The table lists the density, formation energy and lattice parameter a of 14 crystals of space group P31m that contain carbon, calculated with PBEsol in GPAW 26.7.0.

```
crystal,density (g/cm³),formation energy (eV/atom),a (Å)
WMoSiC,10.7,-0.11,5.13
W5MoSi3C3,12.7,-0.07,5.14
AlMoC,6.3,0.00,5.17
TiMoC,7.0,-0.55,5.18
HfMoC,11.5,-0.49,5.39
ZrMoC,7.9,-0.47,5.40
ZrTa2Si9C12,5.1,-0.03,5.48
Si5PbC6,5.1,0.08,5.50
Hf5NbC3,12.1,-0.64,5.58
Zn3SiGe2C3S3,4.8,-0.05,5.83
Ti5SiC6,4.1,-0.41,6.11
Nb5SiC6,6.3,-0.24,6.23
Ge18SnC5,5.6,0.48,6.43
Si6Ge5C,4.0,0.09,6.52
```

The largest lattice parameter a is found for Si6Ge5C and the smallest for WMoSiC, with 6.52 Å and 5.13 Å. Where the lattice parameter a is larger, the density is usually lower. One exception is Hf5NbC3. It has a larger lattice parameter a than AlMoC, 5.58 Å against 5.17 Å, but a higher density, 12.1 g/cm³ against 6.3 g/cm³.